Estimated Vickers hardness and maximum zone-centre phonon frequency without LO shift for a set of crystals of space group I-4

Listed below are the estimated Vickers hardness and maximum zone-centre phonon frequency without LO shift of 9 crystals of space group I-4, as calculated in UPET with PET-MAD-S 1.6.

<table>
<tr><th>crystal</th><th>estimated Vickers hardness (GPa)</th><th>max. phonon at Γ, no LO shift (cm⁻¹)</th></tr>
<tr><td>Al4GaSb5</td><td>4.0</td><td>307.37</td></tr>
<tr><td>Al4GaAs5</td><td>6.0</td><td>353.72</td></tr>
<tr><td>Si4Ge5Sn</td><td>6.4</td><td>397.48</td></tr>
<tr><td>Al4GaP5</td><td>7.2</td><td>434.02</td></tr>
<tr><td>AlGa4N5</td><td>17.4</td><td>708.74</td></tr>
<tr><td>Si4SnC5</td><td>24.0</td><td>809.74</td></tr>
<tr><td>Si4GeC5</td><td>25.8</td><td>830.27</td></tr>
<tr><td>Ge5SnN8</td><td>14.2</td><td>849.44</td></tr>
<tr><td>Si5CN8</td><td>26.5</td><td>1001.00</td></tr>
</table>

As a general tendency, rather than a rule, the crystals with a higher estimated Vickers hardness are also those with a higher maximum zone-centre phonon frequency without LO shift. The tendency does not hold for Si4SnC5 and Ge5SnN8. The estimated Vickers hardness is 24.0 GPa for Si4SnC5 and 14.2 GPa for Ge5SnN8, but the maximum zone-centre phonon frequency without LO shift of Si4SnC5, 809.74 cm⁻¹, is lower than the 849.44 cm⁻¹ of Ge5SnN8.